## Crystals that contain gallium: computed minimum direct gaps

Calculations with PBEsol in FLEUR were carried out for 11 crystals that contain gallium, and the resulting minimum direct gaps are collected in the table. All structures were relaxed with r2SCAN before these calculations were carried out. The mean atomic mass in the table is not a result of the calculations but follows directly from the formula.

| crystal | structure | mean atomic mass (u) | minimum direct gap (eV) |
|---|---|---|---|
| GaBN2 | P-4m2 | 27.1 | 3.5 |
| Ga2O3 | Pbcn | 37.5 | 2.6 |
| AlGaInN3 | Imm2 | 42.3 | 1.3 |
| Sc2GaIn2N5 | R-3m | 45.9 | 1.7 |
| Ga2AsP | R3m | 61.3 | 0.9 |
| Ga3AlAs4 | P3m1 | 67.0 | 0.6 |
| Ga3SbAsP | Imm2 | 72.8 | 0.2 |
| AlGa3SbAs3 | Pmm2 | 72.8 | 0.3 |
| AlGa2Sb3 | P3m1 | 88.6 | 0.2 |
| Ga2Te5 | I4/m | 111.1 | 1.1 |
| HfGaAu | half-Heusler | 148.4 | 0.9 |

When only the 3 crystals that contain antimony are considered, the mean minimum direct gap is 0.2 eV. The rest average 1.6 eV. A larger minimum direct gap mostly goes together with a lower mean atomic mass in this table. Exceptions exist, such as HfGaAu compared with Ga3SbAsP. The minimum direct gap of HfGaAu (0.9 eV) is larger than that of Ga3SbAsP (0.2 eV), but its mean atomic mass (148.4 u) is higher than 72.8 u. A further exception is found for Ga2Te5 and Ga3AlAs4: Ga2Te5 has the larger minimum direct gap of the two (1.1 eV against 0.6 eV), yet its mean atomic mass is higher (111.1 u against 67.0 u).